This table contains calculated values of the minimum direct gaps for 19 crystals that contain tin. The calculations were made with PBE in CP2K. The mean atomic mass is not a calculated result but follows from the formula.

```
crystal	mean atomic mass (u)	minimum direct gap (eV)
TiPtSn (half-Heusler)	120.6	1.46
HfTiNi2Sn2 (Pmn2_1)	96.9	0.43
ZrSn2Pb3O9 (Amm2)	72.9	2.04
SrHfSnPbO6 (P4/mmm)	68.8	2.01
BaSnO3 (P6_3/mmc)	60.8	2.43
Sr3Hf2SnO9 (P4/mmm)	58.8	2.94
Cd2SnO4 (Pbam)	58.2	0.36
KSn2BiO6 (Pmm2)	58.1	1.67
RbTlSnF6 (P3m1)	58.1	4.92
BaZr2SnO6 (Pmm2)	53.4	3.14
GeSn2N4 (I-42d)	52.3	0.50
CaSnS3 (R3m)	51.0	0.55
KScSn2O6 (Pmm2)	41.7	1.49
Li2ZnSnS4 (Pmn2_1)	40.8	1.77
Zn4SiGeSn2O12 (R3)	39.6	1.39
Na2SrSnO4 (P-6m2)	39.5	0.97
ZrSi2SnO8 (Pm)	32.8	1.81
Si3Sn2O10 (Imm2)	32.1	2.99
Si7SnC8 (R3m)	25.7	2.36
```

Among the crystals listed, the minimum direct gap is largest for RbTlSnF6 at 4.92 eV and smallest for Cd2SnO4 at 0.36 eV. No systematic connection between the minimum direct gap and the mean atomic mass can be made out from the values listed.